# Table of crystals that contain carbon with their minimum direct gap and volume per atom

I calculated the minimum direct gap and volume per atom for 12 crystals that contain carbon with rev-vdW-DF2, using CP2K 2026.2, and put the results in the table below.

```
crystal,minimum direct gap (eV),volume per atom (Å³)
Te2C (Pa-3),1.4,36.53
AgCSN (R3m),2.5,22.58
SrCN2 (R-3m),3.9,17.41
SnC (wurtzite),1.2,16.71
SiGe3C4 (P3m1),1.4,16.61
HfTiC2 (R3m),0.3,14.47
HfSiC2 (R3m),1.3,13.16
TiC (zinc blende),0.4,13.11
H3CCl (P2_1/c),5.3,12.67
GeSiC2 (R3m),2.1,11.85
CaMgC2O6 (R-3),5.4,10.92
SnC3 (P-4m2),0.6,10.51
```

Comparing the volume per atom with the minimum direct gap across the table, there is no clear pattern. The minimum direct gap ranges from 0.3 eV for HfTiC2 up to 5.4 eV for CaMgC2O6.